**Table of lattice parameters a for crystals with the fluorite structure**

The table below lists the lattice parameters a I have calculated so far for 7 crystals with the fluorite structure, using LDA in VASP 6.6.1. I list the mean atomic mass for reference. It comes from the chemical formula, not from the calculations.

```
crystal  a (Å)  mean atomic mass (u)
PtSe2     6.17                117.67
TiTe2     6.71                101.02
PbO2      5.28                 79.73
CeO2      5.36                 57.37
SnO2      5.04                 50.24
CrO2      4.61                 28.00
TiH2      4.35                 16.63
```

I see a general tendency for a larger lattice parameter a to go with a higher mean atomic mass. The trend fails for TiTe2 and PtSe2. TiTe2 leads in lattice parameter a, 6.71 Å to 6.17 Å, and yet its mean atomic mass of 101.02 u is lower than the 117.67 u of PtSe2. TiTe2 comes out with the largest lattice parameter a in the table, 6.71 Å, while the smallest lattice parameter a, 4.35 Å, belongs to TiH2.